### The band gap on the k-point mesh and net spin moment per atom outside the frozen 4f shells of crystals of four elements

This entry records the band gap on the k-point mesh and net spin moment per atom outside the frozen 4f shells of 10 crystals of four elements. The values came from r2SCAN calculations run in VASP 6.6.1. All structures had already been relaxed with PBE+U. The calculations here used those structures. Zero stands for any gap under 0.1 eV. A note on the mass column. No calculation is needed for it. It comes from the chemical formula alone.

| crystal | structure | mean atomic mass (u) | gap on the k-point mesh (eV) | net moment per atom, without frozen 4f (μB) |
|---|---|---|---|---|
| SmV2BiO8 | I-4m2 | 49 | 3.08 | 0.000 |
| Tb2V2Tl2O7 | P-3m1 | 72 | 0.39 | 0.000 |
| K3DyV2O8 | P-3m1 | 36 | 3.52 | 0.000 |
| BaTmFe4O7 | P1 | 49 | 0.00 | 0.075 |
| BaPr2MnO5 | P4/mbm | 62 | 1.59 | 0.333 |
| SmCrTeO6 | P-31c | 47 | 2.41 | 0.333 |
| Sm2MnRhO6 | P2_1/c | 55 | 0.40 | 0.400 |
| Ba2PrMn3O9 | P-3c1 | 48 | 0.00 | 0.667 |
| CaHoMn2O6 | Pmn2_1 | 41 | 0.00 | 0.700 |
| SrPr2Mn3O9 | C2/c | 45 | 0.00 | 0.733 |

In this table, 5 crystals contain manganese. Their mean net spin moment per atom outside the frozen 4f shells is 0.567 μB. The remaining crystals average 0.082 μB. Now compare band gap on the k-point mesh and net spin moment per atom outside the frozen 4f shells. Crystals with a larger band gap on the k-point mesh mostly have a smaller net spin moment per atom outside the frozen 4f shells. This is a tendency, not a strict rule. Here is a case that breaks the rule. SmCrTeO6 has a band gap on the k-point mesh of 2.41 eV, Tb2V2Tl2O7 one of 0.39 eV. So the band gap on the k-point mesh is larger for SmCrTeO6. Its net spin moment per atom outside the frozen 4f shells is 0.333 μB, though, and that is larger than 0.000 μB for Tb2V2Tl2O7.